### Table of minimum direct gap and mean nearest-neighbour distance for films that contain indium

The table lists the minimum direct gap and mean nearest-neighbour distance of 7 films that contain indium. All values were calculated with PBEsol in GPAW.

```
crystal         crystal structure    film  minimum direct gap (eV)  mean nearest-neighbour distance (Å)
ScInN2(11-20)                P3m1   7.1 Å                    1.479                                 2.05
AlInTeC(11-20)                R3m   3.9 Å                    1.519                                 2.12
InP(110)              zinc blende  22.9 Å                    0.872                                 2.53
AlIn2As3(100)               I-4m2  10.5 Å                    0.907                                 2.54
GaIn2As3(100)               I-4m2   8.4 Å                    0.834                                 2.54
GaIn2Sb3(010)                Imm2  20.3 Å                    0.218                                 2.71
In2IBr(010)                  Amm2   4.6 Å                    1.822                                 3.01
```

The largest mean nearest-neighbour distance in the table belonged to In2IBr(010) (3.01 Å), the smallest to ScInN2(11-20) (2.05 Å). In this set, the minimum direct gap did not follow the mean nearest-neighbour distance in any clear way.